The band gap and ionisation energy of films that contain bismuth from calculation

The table below gives the band gap and ionisation energy for 13 films that contain bismuth, all of them calculated with r2SCAN in VASP. All calculations start from structures that I relaxed previously with PBE.

```
crystal               crystal structure                     film  band gap (eV)  ionisation energy (eV)
BiVO4(110)                     I4_1/amd                   10.5 Å            2.8                    7.99
BiSeI(010)                         Pnma                    8.4 Å            2.2                    6.00
BiSI(010)                          Pnma                    6.2 Å            1.8                    5.83
Al4Bi2SbP(11-20)                   P3m1                    4.3 Å            1.8                    5.36
Bi2SeO2(101)                     I4/mmm                   11.2 Å            1.7                    4.76
NaBiS2(010)                        Fdd2                    8.8 Å            1.5                    5.19
Li3Bi(0001)                           –   8 Å, Li at the surface            1.3                    3.16
Bi2Se3(100)                        Pnma                   17.5 Å            1.2                    5.58
Bi2TeO2(101)                     I4/mmm                    7.7 Å            1.2                    4.35
Al2Ga2BiSb2As(11-20)                  –   9 Å, As at the surface            0.9                    4.92
CuBiSeO(100)                     P4/nmm                    7.9 Å            0.7                    4.40
InBi(110)                   zinc blende                    9.7 Å            0.3                    4.31
In2BiAs(110)                          –  10 Å, As at the surface            0.3                    4.77
```

The ionisation energy ranges from 3.16 eV for Li3Bi(0001) to 7.99 eV for BiVO4(110). Crystals with a larger band gap tend to have a higher ionisation energy as well, although the trend is not strict. I find a departure from this tendency in Li3Bi(0001) and In2BiAs(110). The band gap is 1.3 eV for Li3Bi(0001) and 0.3 eV for In2BiAs(110), so it is larger for Li3Bi(0001), yet the ionisation energy of Li3Bi(0001), 3.16 eV, is lower than the 4.77 eV of In2BiAs(110).